## Computed elastic constant C13 and bulk modulus for crystals of space group R3m

For 18 crystals of space group R3m, we calculated the elastic constant C13 and bulk modulus with PET-MAD-S 1.6, using UPET 0.3.1. The results are collected in the table below.

```json
[
  {"crystal": "ZnCd3Te3Se", "C13 (GPa)": 27, "bulk modulus (GPa)": 41},
  {"crystal": "Hf2Nb2C3N", "C13 (GPa)": 159, "bulk modulus (GPa)": 249},
  {"crystal": "Y4GaN5", "C13 (GPa)": 80, "bulk modulus (GPa)": 119},
  {"crystal": "Ga4BSb3As2", "C13 (GPa)": 29, "bulk modulus (GPa)": 62},
  {"crystal": "CuPb4Se4S4", "C13 (GPa)": 28, "bulk modulus (GPa)": 41},
  {"crystal": "InBP2", "C13 (GPa)": 58, "bulk modulus (GPa)": 88},
  {"crystal": "Si9GeSn6", "C13 (GPa)": 34, "bulk modulus (GPa)": 62},
  {"crystal": "Ga7Sb5As2", "C13 (GPa)": 25, "bulk modulus (GPa)": 53},
  {"crystal": "Si6SnC7", "C13 (GPa)": 59, "bulk modulus (GPa)": 197},
  {"crystal": "TiSi4C5", "C13 (GPa)": 63, "bulk modulus (GPa)": 197},
  {"crystal": "Cd2SnPb2Se5", "C13 (GPa)": 42, "bulk modulus (GPa)": 55},
  {"crystal": "SrTa3C6", "C13 (GPa)": 126, "bulk modulus (GPa)": 175},
  {"crystal": "ZnAlInS4", "C13 (GPa)": 65, "bulk modulus (GPa)": 81},
  {"crystal": "Al4SiC2", "C13 (GPa)": 71, "bulk modulus (GPa)": 103},
  {"crystal": "Al3Ga2SbAs4", "C13 (GPa)": 31, "bulk modulus (GPa)": 64},
  {"crystal": "Si3Ge2Sn5", "C13 (GPa)": 31, "bulk modulus (GPa)": 53},
  {"crystal": "Zn5SeS4", "C13 (GPa)": 41, "bulk modulus (GPa)": 72},
  {"crystal": "In2CS", "C13 (GPa)": 36, "bulk modulus (GPa)": 73}
]
```

- The highest elastic constant C13 in the table belongs to Hf2Nb2C3N (159 GPa), and the lowest to Ga7Sb5As2 (25 GPa).
- In general, the elastic constant C13 is higher where the bulk modulus is higher, with some exceptions.
- An example that departs from the trend is Si6SnC7. Its bulk modulus of 197 GPa lies above the 103 GPa of Al4SiC2, yet its elastic constant C13 is lower: 59 GPa against 71 GPa.
- A mean elastic constant C13 of 86 GPa is found for the 6 crystals that contain carbon, compared with 41 GPa for the rest.

Whether each of these crystals can actually be made is not shown by such calculations. Some of them are known only on paper.